# Maximum zone-centre phonon frequency without LO shift and minimum optical phonon frequency of crystals of three elements

With r2SCAN in VASP, the maximum zone-centre phonon frequency without LO shift and minimum optical phonon frequency were calculated for 10 crystals of three elements. The results are listed in the table.

| crystal | max. phonon at Γ, no LO shift (cm⁻¹) | min. optical phonon at Γ (cm⁻¹) |
|---|---|---|
| Ba5Se4S (Immm) | 194 | 51.62 |
| Cs2PdAs2 (Cmcm) | 289 | 36.28 |
| In4BiP3 (P-43m) | 291 | 47.61 |
| Sr2PdO3 (Immm) | 628 | -90.33 |
| AlB3As4 (Amm2) | 677 | 90.07 |
| HfSn3O8 (Cmmm) | 778 | 106.14 |
| K2NiO2 (I4/mmm) | 837 | 87.82 |
| ZrSi3C4 (Amm2) | 849 | 156.71 |
| Al3BN4 (Pmm2) | 914 | 208.30 |
| MgCN2 (R-3m) | 2176 | 263.08 |

- On the whole, the minimum optical phonon frequency is higher in crystals whose maximum zone-centre phonon frequency without LO shift is higher. The trend is not without exceptions.
- Against this tendency, the minimum optical phonon frequency of Sr2PdO3 (-90.33 cm⁻¹) is lower than that of Ba5Se4S (51.62 cm⁻¹), although Sr2PdO3 has a higher maximum zone-centre phonon frequency without LO shift (628 cm⁻¹ against 194 cm⁻¹).
- Of all entries, the maximum zone-centre phonon frequency without LO shift of MgCN2 is highest (2176 cm⁻¹). That of Ba5Se4S is lowest (194 cm⁻¹).

By convention, an imaginary phonon frequency is written here as a negative number. Any structure with such a frequency is taken to be unstable in this form.